Electron affinity, ionisation energy and minimum direct gap of films that contain strontium

The following table collects calculated electron affinity, ionisation energy and minimum direct gap for 12 films that contain strontium. We obtain them with PBE0@PBE in GPAW 26.7.0. A relaxation with PBE precedes these calculations and supplies the structures.

| crystal | crystal structure | film | electron affinity (eV) | ionisation energy (eV) | minimum direct gap (eV) |
|---|---|---|---|---|---|
| SrMg2N2(11-20) | P-3m1 | 7.3 Å | 2.211 | 4.51 | 2.298 |
| SrZnPF(100) | P4/nmm | 6.1 Å | 2.521 | 4.73 | 2.341 |
| SrCaTeS(11-20) | R3m | 6.6 Å | 2.124 | 4.95 | 2.829 |
| SrS(110) | rock salt | 10.7 Å | 1.481 | 5.13 | 3.644 |
| SrCaH4(100) | Pmn2_1 | 7.5 Å | 0.524 | 5.36 | 4.851 |
| SrCa2H2F4(110) | – | 10 Å, H at the surface | 0.721 | 7.00 | 6.286 |
| SrMgS2(001) | – | 12 Å, Mg at the surface | 3.687 | 7.01 | 3.458 |
| Sr3Ca2PbCl12(11-20) | – | 8 Å, Ca at the surface | 1.448 | 7.49 | 6.050 |
| Sr2ClF3(11-20) | R3m | 6.3 Å | 0.831 | 7.73 | 6.910 |
| SrCa2Br2F4(110) | – | 10 Å, Br at the surface | 2.612 | 8.83 | 6.213 |
| SrCa2Cl2F4(110) | – | 10 Å, Cl at the surface | 2.379 | 9.96 | 7.577 |
| SrCa2F6(110) | – | 10 Å, F at the surface | 0.834 | 10.08 | 9.287 |

- In most cases, a crystal with a higher ionisation energy also shows a larger minimum direct gap.
- The tendency does not hold for SrMgS2(001) and SrCaH4(100). Although SrMgS2(001) has a higher ionisation energy (7.01 eV against 5.36 eV), its minimum direct gap is smaller than that of SrCaH4(100) (3.458 eV against 4.851 eV).
- The 6 crystals that contain fluorine have a mean minimum direct gap of 6.436 eV, the others a mean of 3.855 eV.